# Results for crystals of space group P3m1 that contain oxygen, band gaps

Here are calculated values for 6 crystals of space group P3m1 that contain oxygen, covering band gaps, obtained with LAK using VASP 6.6.1. Before these calculations, all structures had been relaxed with PBEsol. The mean atomic mass given in the table is derived from the formula alone.

```
crystal,mean atomic mass (u),band gap (eV)
CoHg5O6,96.5,0.0
MgZn3O4,35.6,1.9
InAuO2,85.9,0.0
Zn2Co2TeSeO2,60.9,0.0
LaYO3,55.2,4.6
La3ScO6,55.8,3.9
```

On the whole, a higher mean atomic mass goes along with a smaller band gap in this set. This does not hold for LaYO3 and MgZn3O4: the mean atomic mass of LaYO3 is higher (55.2 u compared with 35.6 u), but its band gap is larger, 4.6 eV against 1.9 eV.